## Table of ionisation energy, electron affinity and minimum direct gap for films that contain tin

For 8 films that contain tin, the table gives the ionisation energy, electron affinity and minimum direct gap as calculated with MS2 in VASP 6.6.1. The structures were relaxed beforehand with r2SCAN, a different method.

| crystal | crystal structure | film | ionisation energy (eV) | electron affinity (eV) | minimum direct gap (eV) |
|---|---|---|---|---|---|
| SiSn(11-20) | wurtzite | 4.2 Å, H-capped | 5.68 | 2.610 | 3.3 |
| Si2GeSn(11-20) | R3m | 6.2 Å, H-capped | 5.01 | 3.151 | 1.9 |
| GeSnSb2Te5(010) | Cm | 12.4 Å | 4.59 | 4.019 | 0.6 |
| Zn2SnO4(010) | Pbam | 14.6 Å | 6.26 | 4.716 | 1.5 |
| SnS2(110) | I-42d | 9.7 Å | 6.74 | 4.738 | 2.0 |
| SnO2(0001) | P3_221 | 10.4 Å | 7.54 | 5.474 | 2.1 |
| HfSnO4(100) | Cmmm | 6.8 Å | 7.82 | 5.764 | 2.1 |
| GeSnO4(001) | I4_1/a | 10.7 Å | 8.06 | 6.394 | 1.7 |

Where the electron affinity is larger, the ionisation energy is usually higher too. One exception is GeSnSb2Te5(010) compared with SiSn(11-20): a larger electron affinity (4.019 eV against 2.610 eV), but a lower ionisation energy (4.59 eV against 5.68 eV). The electron affinity ranges from 2.610 eV for SiSn(11-20) to 6.394 eV for GeSnO4(001). The 4 crystals that contain oxygen have a mean electron affinity of 5.587 eV, the others one of 3.630 eV.